For 12 crystals of the CsCl type, the table gives lattice parameter a, density, Fermi velocity and Poisson's ratio as calculated with r2SCAN in VASP 6.6.1.

<table>
<tr><th>crystal</th><th>a (Å)</th><th>density (g/cm³)</th><th>mean Fermi velocity (×10⁵ m/s)</th><th>Poisson's ratio</th></tr>
<tr><td>MnSi</td><td>2.77</td><td>6.5</td><td>4.192</td><td>0.285</td></tr>
<tr><td>VCr</td><td>2.89</td><td>7.1</td><td>4.610</td><td>0.426</td></tr>
<tr><td>FeRh</td><td>2.99</td><td>9.8</td><td>3.244</td><td>0.329</td></tr>
<tr><td>PdSi</td><td>3.04</td><td>8.0</td><td>9.599</td><td>0.428</td></tr>
<tr><td>TiCu</td><td>3.07</td><td>6.4</td><td>3.982</td><td>0.345</td></tr>
<tr><td>HfCu</td><td>3.21</td><td>12.1</td><td>2.539</td><td>0.434</td></tr>
<tr><td>ScGa</td><td>3.34</td><td>5.1</td><td>4.457</td><td>0.315</td></tr>
<tr><td>YRh</td><td>3.42</td><td>8.0</td><td>5.146</td><td>0.357</td></tr>
<tr><td>AgPb</td><td>3.62</td><td>11.0</td><td>11.809</td><td>0.451</td></tr>
<tr><td>ThAs</td><td>3.65</td><td>10.5</td><td>4.800</td><td>0.343</td></tr>
<tr><td>CaIn</td><td>3.84</td><td>4.5</td><td>9.534</td><td>0.240</td></tr>
<tr><td>LaCd</td><td>3.93</td><td>6.9</td><td>2.962</td><td>0.317</td></tr>
</table>

On the whole, the crystals with a higher Poisson's ratio are also those with a higher density, with some exceptions. Compare VCr with FeRh: VCr has the higher Poisson's ratio, 0.426 against 0.329, and still its density (7.1 g/cm³) is lower than that of FeRh (9.8 g/cm³).

With a Poisson's ratio of 0.428 and 0.434, PdSi and HfCu are close, but their density differs clearly, 8.0 g/cm³ against 12.1 g/cm³. At the top of the range, AgPb reaches a Poisson's ratio of 0.451. At the bottom stands CaIn with 0.240.